# Table of Young's modulus and lattice parameter b for crystals of space group Pc that contain oxygen

Below, the Young's modulus and lattice parameter b are listed for 8 crystals of space group Pc that contain oxygen. These values were obtained from calculations with SevenNet-l3i5 in SevenNet 0.13.0.

| crystal | Young's modulus (GPa) | b (Å) |
|---|---|---|
| HfWO4 | 191 | 5.19 |
| ZrGeO4 | 213 | 4.99 |
| TiVO4 | 207 | 4.60 |
| HfGeO4 | 230 | 4.94 |
| TiWO4 | 168 | 5.07 |
| Li2AlGaO4 | 125 | 5.39 |
| ScTaO4 | 167 | 5.10 |
| ZrWO4 | 181 | 5.23 |

The Young's modulus ranges from 125 GPa for Li2AlGaO4 to 230 GPa for HfGeO4. The lattice parameter b and the Young's modulus broadly run in opposite directions: the crystals with a larger lattice parameter b mostly have a lower Young's modulus. An exception is seen with HfWO4 and TiWO4: HfWO4 has the larger lattice parameter b (5.19 Å against 5.07 Å), yet its Young's modulus (191 GPa) is higher than that of TiWO4 (168 GPa). Another case of this kind is given by ZrWO4 and ScTaO4. The lattice parameter b of ZrWO4 is larger, at 5.23 Å against 5.10 Å, but the Young's modulus of ZrWO4 is higher, with 181 GPa compared with 167 GPa for ScTaO4. When one element is exchanged for heavier members of the same group, as in TiWO4 168 GPa, ZrWO4 181 GPa, HfWO4 191 GPa, the Young's modulus rises at each step.